# Record of density and mean nearest-neighbour distance for elemental crystals

This entry records the density and mean nearest-neighbour distance of 6 elemental crystals. The values came from ADP calculations run in LAMMPS.

```
crystal  structure  density (g/cm³)  mean nearest-neighbour distance (Å)
Ta             bcc           16.662                                 2.86
Ni             bcc            9.184                                 2.40
Ni             hcp            8.902                                 2.48
Nb           Fd-3m            8.262                                 2.86
Zr          P6/mmm            6.663                                 2.97
Zr             hcp            6.544                                 3.18
```

In most cases, a crystal with a larger mean nearest-neighbour distance showed a lower density. Against this tendency, the density of Ta (16.662 g/cm³) was higher than that of Ni (hcp) (8.902 g/cm³), even though Ta had the larger mean nearest-neighbour distance (2.86 Å against 2.48 Å). Of the crystals in the table, Zr (hcp) had the largest mean nearest-neighbour distance (3.18 Å) and Ni (bcc) the smallest mean nearest-neighbour distance (2.40 Å).